### Crystals that contain molybdenum: maximum zone-centre phonon frequency without LO shift and effective electron mass

The maximum zone-centre phonon frequency without LO shift and effective electron mass of 7 crystals that contain molybdenum were computed at the rVV10 level with VASP 6.6.1. The table below collects the results.

```
crystal,structure,"max. phonon at Γ, no LO shift (cm⁻¹)",electron mass (mₑ)
WMoTe4,P-6m2,272.62,0.497
MoTe2,P6_3/mmc,272.08,0.534
MoTeSe,P6_3mc,301.10,0.574
MoSe2,P6_3/mmc,329.81,0.606
MoSe2,R3m,326.36,0.655
MoS2,P6_3/mmc,446.16,0.661
WMo3S8,P-6m2,446.26,0.681
```

The largest effective electron mass was found for WMo3S8, at 0.681 mₑ. The smallest effective electron mass belonged to WMoTe4, at 0.497 mₑ. Crystals with a higher maximum zone-centre phonon frequency without LO shift mostly had a larger effective electron mass as well. Against this tendency, the effective electron mass of WMoTe4 (0.497 mₑ) was smaller than that of MoTe2 (0.534 mₑ), even though its maximum zone-centre phonon frequency without LO shift was higher (272.62 cm⁻¹ against 272.08 cm⁻¹). For MoS2 0.661 mₑ, MoSe2 (P6_3/mmc) 0.606 mₑ, MoTe2 0.534 mₑ, in which one element moved down its group, the effective electron mass went down at every step. Averaged over the 3 crystals that contain tellurium, the effective electron mass was 0.535 mₑ. For the remaining crystals the mean was 0.651 mₑ.